For 12 crystals of space group P4/mmm that contain rhodium, the table reports density of states near the Fermi level, formation energy and lattice parameter a. All entries come from LDA calculations run in GPAW.

| crystal | DOS within 0.2 eV of the Fermi level (states/eV per atom) | formation energy (eV/atom) | a (Å) |
|---|---|---|---|
| VRh | 1.058 | -0.37 | 2.68 |
| NbRh | 0.796 | -0.44 | 2.81 |
| NbAlRh2 | 0.537 | -0.79 | 2.85 |
| Al2CuRh | 0.282 | -0.66 | 2.94 |
| Al2RhIr | 0.269 | -1.00 | 2.96 |
| NbCo2Rh | 0.847 | -0.35 | 3.68 |
| NbAg2Rh | 1.004 | 0.15 | 3.70 |
| NbRhIr2 | 0.415 | -0.60 | 3.85 |
| TiAl5Rh | 0.388 | -0.57 | 4.08 |
| Al4CoRh | 0.426 | -0.58 | 4.12 |
| AlCuRh2 | 0.974 | -0.51 | 4.14 |
| Al4Ni2AgRh | 0.423 | -0.58 | 4.15 |

Here, lattice parameter a and density of states near the Fermi level show no consistent connection. Among all entries, Al4Ni2AgRh shows the largest lattice parameter a (4.15 Å) and VRh the smallest (2.68 Å). For Al4CoRh and AlCuRh2, the lattice parameter a hardly differs (4.12 Å against 4.14 Å), while the density of states near the Fermi level does (0.426 states/eV per atom against 0.974 states/eV per atom).